The table below lists the Young's modulus and density of 10 crystals of four elements, as calculated with SevenNet-0 in SevenNet.

| crystal | Young's modulus (GPa) | density (g/cm³) |
|---|---|---|
| TaVIr2O8 (Cmm2) | 162 | 9.16 |
| BaLaCu2O6 (P4/mmm) | 151 | 6.81 |
| Hf3CoRu2B3 (Amm2) | 186 | 12.06 |
| HfTa5Si3C3 (Cm) | 184 | 11.66 |
| Sr3ZrRuO7 (I4mm) | 153 | 5.36 |
| Ca2YRuO6 (C2/m) | 138 | 4.55 |
| ZrNiRuSi2 (I-4m2) | 117 | 6.88 |
| ZrTi2NiSi4 (Pm) | 119 | 4.72 |
| VMo2Si5Ge (Cm) | 173 | 6.14 |
| CaAlAsO (P6_3mc) | 77 | 3.42 |

In general, a higher density goes together with a higher Young's modulus in this set, although the relation is not strict. The tendency does not hold for ZrNiRuSi2 and Sr3ZrRuO7. With a density of 6.88 g/cm³, ZrNiRuSi2 exceeds Sr3ZrRuO7 (5.36 g/cm³) in this respect, but its Young's modulus of 117 GPa is lower than that of Sr3ZrRuO7, which is 153 GPa. At the upper end of the density values stands Hf3CoRu2B3, with 12.06 g/cm³. At the lower end stands CaAlAsO, with 3.42 g/cm³.